Maximum atomic spin moment, gap between filled and empty levels, substitution energy and change in volume per atom in fluorine-doped crystals that contain oxygen

Here are 14 fluorine-doped crystals that contain oxygen, each with its maximum atomic spin moment, gap between filled and empty levels, substitution energy and change in volume per atom as calculated by r2SCAN. The calculations were run in the unnamed code.

| crystal | crystal structure | defect | max. spin moment of an atom (μB) | gap between filled and empty levels (eV) | substitution energy (eV) | change in volume (%) |
|---|---|---|---|---|---|---|
| LiLa2FeO6 | R-3 | F-doped, cell of 40 atoms | 2.4 | 0.000 | -1.708 | 0.205 |
| Ba2LaRuO6 | R-3 | F-doped, cell of 30 atoms | 1.7 | 0.000 | -1.280 | 0.552 |
| CuMoO4 | P-1 | F-doped, cell of 24 atoms | 0.6 | 0.000 | -1.091 | -1.102 |
| Li2MnO3 | C2/m | F-doped, cell of 36 atoms | 3.2 | 0.803 | -0.696 | 1.606 |
| Ca2PtO4 | Pbam | F-doped, cell of 28 atoms | 0.5 | 0.738 | -0.665 | 1.498 |
| CaSeO4 | I4_1/a | F-doped, cell of 24 atoms | 0.2 | 1.032 | -0.658 | 2.090 |
| MnAlO3 | P-1 | F-doped, cell of 30 atoms | 4.0 | 0.609 | -0.548 | 1.569 |
| Na4SeSO8 | F222 | F-doped, cell of 28 atoms | 0.2 | 1.220 | -0.350 | 2.040 |
| TiNiO3 | R-3 | F-doped, cell of 40 atoms | 1.6 | 0.000 | 0.158 | 0.718 |
| TiO2 | P3_121 | F-doped, cell of 27 atoms | 0.2 | 0.086 | 0.745 | 0.917 |
| MoO2 | fluorite | F-doped, cell of 48 atoms | 1.4 | 0.000 | 0.840 | 0.317 |
| ZrHf3O8 | P2/m | F-doped, cell of 24 atoms | 0.2 | 0.607 | 1.237 | 1.319 |
| Mg2SiO4 | P-3m1 | F-doped, cell of 42 atoms | 0.1 | 1.563 | 3.009 | 1.865 |
| AlHO2 | Pa-3 | F-doped, cell of 32 atoms | 0.1 | 0.727 | 3.219 | 7.132 |

As a rule of thumb, the change in volume per atom follows the gap between filled and empty levels here. A crystal whose gap between filled and empty levels is larger mostly has a change in volume per atom that is larger. Compare F-doped Mg2SiO4 and F-doped AlHO2: the gap between filled and empty levels is larger for F-doped Mg2SiO4 (1.563 eV, against 0.727 eV), while the change in volume per atom is smaller (1.865 %, against 7.132 %). Although F-doped Ca2PtO4 and F-doped AlHO2 share almost the same gap between filled and empty levels, 0.738 eV and 0.727 eV, the change in volume per atom of F-doped Ca2PtO4 is 1.498 % and that of F-doped AlHO2 is 7.132 %.

All defects are treated as neutral, with energies given for atoms exchanged with the pure elements.